**Table of elastic constant C12, elastic constant C44 and Debye temperature for crystals of three elements**

The table lists the elastic constant C12, elastic constant C44 and Debye temperature of 8 crystals of three elements, calculated with Stillinger-Weber in LAMMPS.

```
crystal           C12 (GPa)  C44 (GPa)  elastic Debye temperature (K)
ZnCd2S3 (I-4m2)          34       34.3                            321
Zn5Te4Se (I-4)           47       28.2                            233
Zn4TeS3 (P3m1)           97       25.8                            335
Zn4Te3Se (P3m1)          50       23.6                            240
ZnHg3S4 (P6_3mc)         55       18.9                            207
HgZnTe2 (P-4m2)          30       18.1                            164
ZnCd7Te8 (P3m1)          32       17.5                            191
ZnCd2Te3 (P3m1)          35       16.8                            195
```

Of the crystals in the table, Zn4TeS3 has the highest elastic constant C12 (97 GPa) and HgZnTe2 the lowest elastic constant C12 (30 GPa). A higher Debye temperature is mostly accompanied by a higher elastic constant C12 in this table. One deviation concerns ZnCd2S3 and ZnHg3S4: with 321 K against 207 K, ZnCd2S3 has the higher Debye temperature, yet its elastic constant C12, 34 GPa, is lower than the 55 GPa of ZnHg3S4. Averaged over the 3 crystals that contain sulfur, the elastic constant C12 is 62 GPa, while the other crystals give a mean of 39 GPa.